**Exercise: elastic constant C11 and Poisson's ratio of crystals that contain zinc**

Each row of the table is one of 9 crystals that contain zinc. The columns give elastic constant C11 and Poisson's ratio, calculated with vdW-DF-C09 and the program SIESTA 5.4.2.

```
crystal,structure,C11 (GPa),Poisson's ratio
HfZn2,cubic Laves,231.8,0.2572
ZnNiBi2,P-3m1,124.4,0.3142
Sc2Zn2S5,P-3m1,147.8,0.2563
LiZnN,half-Heusler,355.0,0.2091
Zn2TeSe,P3m1,94.4,0.3413
LaZn,CsCl type,83.2,0.3025
LiMg2Zn,Heusler,76.5,0.1974
ZnAg,CsCl type,133.8,0.3800
ScZnGe,P-62m,132.4,0.3107
```

We look for a trend between the elastic constant C11 and the Poisson's ratio. This table shows none. For LiZnN the elastic constant C11 is 355.0 GPa, the highest value in the table. For LiMg2Zn it is 76.5 GPa, the lowest value.